Calculated elastic constant C11, mean nearest-neighbour distance and effective electron mass of crystals that contain bismuth

Listed here are 7 crystals that contain bismuth with their elastic constant C11, mean nearest-neighbour distance and effective electron mass, calculated with PBE in Quantum ESPRESSO. The mean atomic mass follows directly from the formula and was not calculated.

```
crystal	structure	C11 (GPa)	mean nearest-neighbour distance (Å)	mean atomic mass (u)	electron mass (mₑ)
Li2NbBiO6	R-3	217	1.98	41	0.742
LiBiO3	R-3	154	2.12	53	0.366
Li3Bi	Fm-3m	39	2.91	57	0.341
GaBiO3	cubic perovskite	283	2.11	65	0.205
BiF3	ReO3 type	165	2.28	66	0.449
LuBiO3	P3m1	189	2.29	86	0.383
LaBiS3	P3m1	76	2.84	89	0.552
```

The elastic constant C11 tends to be lower in crystals whose mean nearest-neighbour distance is larger. For LuBiO3 and LiBiO3 the order is not as expected. LuBiO3 has a larger mean nearest-neighbour distance (2.29 Å against 2.12 Å) and a higher elastic constant C11 (189 GPa against 154 GPa). At 283 GPa, the elastic constant C11 of GaBiO3 is the highest in the set. The elastic constant C11 of Li3Bi is the lowest, at 39 GPa.